This entry covers 8 crystals that contain zirconium. Their band gap and effective hole mass were calculated with LAK, using VASP. The geometries used here come from an earlier relaxation with r2SCAN. The column of mean atomic mass comes from the formula, not from the calculations.

```
crystal              band gap (eV)  hole mass (mₑ)  mean atomic mass (u)
ZrSi3O8 (Immm)               3.917            1.63                    25
ZrSi4C5 (R3m)                1.100            0.37                    26
ZrGe3O8 (Immm)               2.619            1.60                    36
Zr2GeO6 (P-3m1)              2.858            1.12                    39
ZrTiSn2O6 (R3m)              2.368            0.77                    47
ZrHf3O8 (P2/m)               4.377            1.95                    63
Zr3TiCo4Sb4 (P-43m)          1.226            1.26                    87
ZrHfSe4 (Pc)                 1.159            0.33                    98
```

The effective hole mass ranges from 0.33 mₑ for ZrHfSe4 to 1.95 mₑ for ZrHf3O8. In this table, the band gap tends to be larger where the effective hole mass is larger.

ZrSi4C5 has a larger effective hole mass than ZrHfSe4, at 0.37 mₑ against 0.33 mₑ. Yet its band gap is smaller, at 1.100 eV against 1.159 eV. The 5 crystals that contain oxygen have a mean effective hole mass of 1.41 mₑ. The others have a mean of 0.65 mₑ.